The table lists the volume per atom, effective electron mass, band gap and density of 11 crystals that contain oxygen. All values were calculated with PBEsol in the unnamed code.

| crystal | volume per atom (Å³) | electron mass (mₑ) | band gap (eV) | density (g/cm³) |
|---|---|---|---|---|
| Sc2TaNbO8 (I-4) | 10.72 | 2.4 | 3.4 | 6.349 |
| Y2Zr2O7 (Fd-3m) | 12.90 | 0.7 | 2.8 | 5.528 |
| LaY3Al4O12 (Im-3m) | 10.13 | 0.5 | 3.0 | 5.782 |
| SrHfO3 (cubic perovskite) | 13.85 | 0.5 | 3.7 | 7.535 |
| Y3InO6 (Pc) | 13.44 | 0.4 | 3.6 | 5.901 |
| Ba2MgTeO6 (Fm-3m) | 13.31 | 0.3 | 2.1 | 6.518 |
| Li4Hg2SiGeO8 (Pm) | 11.53 | 0.3 | 1.4 | 5.920 |
| ZrHf2SnPb4O12 (Amm2) | 14.09 | 0.3 | 2.2 | 9.355 |
| ZnSiO3 (Cm) | 9.93 | 0.3 | 1.1 | 4.731 |
| Ba3ZrSn2O9 (P4/mmm) | 14.21 | 0.3 | 1.6 | 6.890 |
| Mg2ZnCdO4 (Pm) | 12.83 | 0.2 | 1.2 | 4.699 |

Crystals with a higher density mostly have a larger volume per atom as well. Sc2TaNbO8 and Y2Zr2O7 form an exception. Sc2TaNbO8 has the higher density of the two, with 6.349 g/cm³ against 5.528 g/cm³. Its volume per atom, however, is smaller, with 10.72 Å³ against 12.90 Å³.

Mean atomic mass over volume per atom gives the density. The masses are in u and the volumes in Å³. A factor of 1.6605 turns this ratio into g/cm³. The density is almost equal for ZnSiO3 (4.731 g/cm³) and Mg2ZnCdO4 (4.699 g/cm³). The volume per atom is not. It is 9.93 Å³ for ZnSiO3 and 12.83 Å³ for Mg2ZnCdO4. PBEsol usually gives band gaps that are smaller than those measured.